**Calculated maximum shift of a host atom and gap between filled and empty levels for argon interstitials**

For 12 argon interstitials, the table reports the maximum shift of a host atom and gap between filled and empty levels, computed at the r2SCAN level in VASP 6.6.1.

| crystal | crystal structure | defect | max. shift of a host atom (Å) | gap between filled and empty levels (eV) |
|---|---|---|---|---|
| PdPtTe4 | P2_1/c | Ar interstitial, cell of 25 atoms | 2.6 | 0.0 |
| InAs | wurtzite | Ar interstitial, cell of 37 atoms | 0.2 | 0.1 |
| GaSb | zinc blende | Ar interstitial, cell of 33 atoms | 0.2 | 0.4 |
| AlIn2P3 | P3m1 | Ar interstitial, cell of 25 atoms | 1.5 | 0.4 |
| AlIn3N4 | Pm | Ar interstitial, cell of 33 atoms | 1.6 | 0.6 |
| WO3 | ReO3 type | Ar interstitial, cell of 33 atoms | 0.1 | 0.9 |
| KMgBi | P4/nmm | Ar interstitial, cell of 25 atoms | 0.2 | 1.0 |
| YSc2InN4 | Pmmm | Ar interstitial, cell of 33 atoms | 0.6 | 1.2 |
| Sc3AlN4 | P-43m | Ar interstitial, cell of 33 atoms | 1.9 | 1.7 |
| AlInP2 | P-4m2 | Ar interstitial, cell of 33 atoms | 0.2 | 1.9 |
| LaNbO4 | I4_1/a | Ar interstitial, cell of 25 atoms | 0.6 | 3.9 |
| Si5GeN8 | Pm | Ar interstitial, cell of 29 atoms | 0.2 | 4.6 |

Values of the gap between filled and empty levels lie between 0.0 eV, for the Ar interstitial in PdPtTe4, and 4.6 eV, for the Ar interstitial in Si5GeN8. Within the present data, the gap between filled and empty levels gives little indication of the maximum shift of a host atom.